## Density, volume per atom, effective hole mass and minimum direct gap of crystals that contain titanium

The table listed the density, volume per atom, effective hole mass and minimum direct gap of 6 crystals that contain titanium, calculated with LDA in CP2K.

```
crystal,structure,density (g/cm³),volume per atom (Å³),hole mass (mₑ),minimum direct gap (eV)
MgTiO3,Imma,4.04,9.89,0.9,1.94
TiO2,Pbcn,4.48,9.88,1.4,2.65
ZrTiGe2O6,P4mm,5.07,12.45,0.6,2.31
YTi2AgO6,I-42m,6.01,10.73,1.8,1.30
ZrTiSn2O6,Fm-3m,6.22,12.62,0.3,1.66
TiSn3O6,P4/mmm,6.77,12.26,0.4,1.15
```

A larger effective hole mass mostly went together with a smaller volume per atom. Compared with TiSn3O6, ZrTiGe2O6 had a larger effective hole mass, 0.6 mₑ against 0.4 mₑ, but a larger volume per atom, 12.45 Å³ against 12.26 Å³, contrary to the tendency. ZrTiSn2O6 showed the largest volume per atom in the table (12.62 Å³), while the smallest volume per atom, 9.88 Å³, was found for TiO2.